Films that contain zinc: band gap and electron affinity

The table covers 12 films that contain zinc. Each row gives the band gap and electron affinity as calculated with HSE06@PBE in GPAW 26.7.0. These runs start from structures that had already been relaxed with r2SCAN.

| crystal | crystal structure | film | band gap (eV) | electron affinity (eV) |
|---|---|---|---|---|
| MgZn2Cd3O6(10-10) | P31m | 5.1 Å | 2.786 | 4.3 |
| ZnSe(110) | zinc blende | 10.0 Å | 2.756 | 3.6 |
| CaZnF4(001) | I4_1/a | 5.5 Å | 7.526 | 2.6 |
| ZnGa2S4(101) | I-42m | 4.7 Å | 3.345 | 3.8 |
| ZnTe(110) | zinc blende | 4.3 Å | 3.197 | 2.7 |
| MgZnTe2(11-20) | R3m | 8.8 Å | 2.861 | 3.1 |
| ZnCdTe2(11-20) | P3m1 | 6.6 Å | 2.667 | 3.3 |
| MgZnSeS(11-20) | R3m | 8.1 Å | 3.530 | 3.2 |
| ZnSiN2(100) | Pna2_1 | 13.1 Å | 3.509 | 3.0 |
| ZnIn2Se4(101) | I-42m | 15.3 Å | 1.774 | 4.6 |
| ZnCdHgTe3(010) | Imm2 | 4.5 Å | 2.296 | 3.3 |
| MgZnO2(010) | Pmc2_1 | 11.2 Å | 3.512 | 3.0 |

Of all entries, ZnIn2Se4(101) has the largest electron affinity (4.6 eV), while the electron affinity of CaZnF4(001) is smallest (2.6 eV). There is a tendency for the band gap to be smaller where the electron affinity is larger. MgZnSeS(11-20) has a larger electron affinity than ZnTe(110) (3.2 eV vs. 2.7 eV), yet the band gap of MgZnSeS(11-20) is larger: 3.530 eV vs. 3.197 eV. The 3 crystals that contain selenium have a mean electron affinity of 3.8 eV, against 3.2 eV for the rest.